## Crystals that contain tantalum: mean nearest-neighbour distances

For 15 crystals that contain tantalum I ran PBE calculations in VASP. The table gives the resulting mean nearest-neighbour distances. The mean atomic mass is not a calculated result. It follows from the formula.

<table>
<tr><th>crystal</th><th>structure</th><th>mean nearest-neighbour distance (Å)</th><th>mean atomic mass (u)</th></tr>
<tr><td>Ca3TaBiO7</td><td>I4mm</td><td>2.1089</td><td>51.8</td></tr>
<tr><td>TaNbO4</td><td>Cmmm</td><td>2.0368</td><td>56.3</td></tr>
<tr><td>TaNb5N6</td><td>R32</td><td>2.2290</td><td>60.8</td></tr>
<tr><td>Ti2Ta2NbC5</td><td>R3m</td><td>2.2067</td><td>61.1</td></tr>
<tr><td>Zr3TaC4</td><td>P-6m2</td><td>2.2185</td><td>62.8</td></tr>
<tr><td>LaTaO4</td><td>P-4m2</td><td>2.1667</td><td>64.0</td></tr>
<tr><td>TaSi2Ge2C</td><td>Cm</td><td>2.1039</td><td>65.7</td></tr>
<tr><td>TaAgO3</td><td>P4/mbm</td><td>2.1179</td><td>67.4</td></tr>
<tr><td>TaMo2C3</td><td>P-6m2</td><td>2.2053</td><td>68.1</td></tr>
<tr><td>TaNbP2</td><td>Pmma</td><td>2.5395</td><td>84.0</td></tr>
<tr><td>TaNbCo4</td><td>P-6m2</td><td>2.5008</td><td>84.9</td></tr>
<tr><td>HfTaN2</td><td>Pmmn</td><td>2.2280</td><td>96.9</td></tr>
<tr><td>HfTaSi2</td><td>R-3m</td><td>2.6050</td><td>103.9</td></tr>
<tr><td>Ta2SiGe</td><td>Pmm2</td><td>2.6922</td><td>115.7</td></tr>
<tr><td>Ta2NbRu3</td><td>P4/mmm</td><td>2.7113</td><td>126.3</td></tr>
</table>

A larger mean nearest-neighbour distance tends to go with a higher mean atomic mass, though not in every case. Compare TaNb5N6 and TaAgO3. The mean nearest-neighbour distance of TaNb5N6 is larger (2.2290 Å against 2.1179 Å), but its mean atomic mass, 60.8 u, is lower than that of TaAgO3, 67.4 u. Ta2NbRu3 has the largest mean nearest-neighbour distance in the table, 2.7113 Å. TaNbO4 has the smallest, 2.0368 Å.